Outward shift of the neighbours, defect formation energy and maximum shift of a host atom of hafnium vacancies in crystals that contain oxygen

Here we look at 10 hafnium vacancies in crystals that contain oxygen. For each of them the table gives the outward shift of the neighbours, defect formation energy and maximum shift of a host atom, calculated with MACE-MPA-0+D3(BJ) in MACE 0.3.16.

```
crystal	crystal structure	defect	mean outward shift of neighbours (Å)	defect formation energy (eV)	max. shift of a host atom (Å)
HfGeO4	Cmmm	Hf vacancy, cell of 23 atoms	0.08	15.6	0.2
Hf2SiGeO8	I-4m2	Hf vacancy (site 1 of 2), cell of 35 atoms	0.14	18.1	0.2
ZrHfSiGeO8	I-4	Hf vacancy, cell of 47 atoms	0.14	17.2	0.2
ZrHf3O8	I-42m	Hf vacancy (site 2 of 2), cell of 47 atoms	0.25	16.6	0.3
HfO2	P4_2/nmc	Hf vacancy, cell of 47 atoms	0.22	5.1	0.3
Hf3TiO8	I-42m	Hf vacancy (4-fold site), cell of 23 atoms	0.20	16.6	0.3
Zr3HfO8	P-4m2	Hf vacancy, cell of 47 atoms	0.43	16.1	0.4
ZrHfTeO3	–	Hf vacancy, sheet, cell of 23 atoms	0.30	7.2	0.5
ZrHfO4	Pban	Hf vacancy, cell of 23 atoms	0.32	16.6	0.5
ZrHf2TiO8	C2/m	Hf vacancy, cell of 35 atoms	0.21	15.3	1.2
```

If we compare the outward shift of the neighbours with the maximum shift of a host atom, we see a general tendency for a larger outward shift of the neighbours to come with a larger maximum shift of a host atom. The tendency is not without exceptions. Compare the Hf vacancy in Zr3HfO8 with the Hf vacancy in ZrHf2TiO8: the outward shift of the neighbours of the Hf vacancy in Zr3HfO8, 0.43 Å, is larger than the 0.21 Å of the Hf vacancy in ZrHf2TiO8, and yet the maximum shift of a host atom of the Hf vacancy in Zr3HfO8, 0.4 Å, is smaller than that of the Hf vacancy in ZrHf2TiO8, 1.2 Å. The defect energies are for neutral defects, with atoms taken from or returned to the pure elements.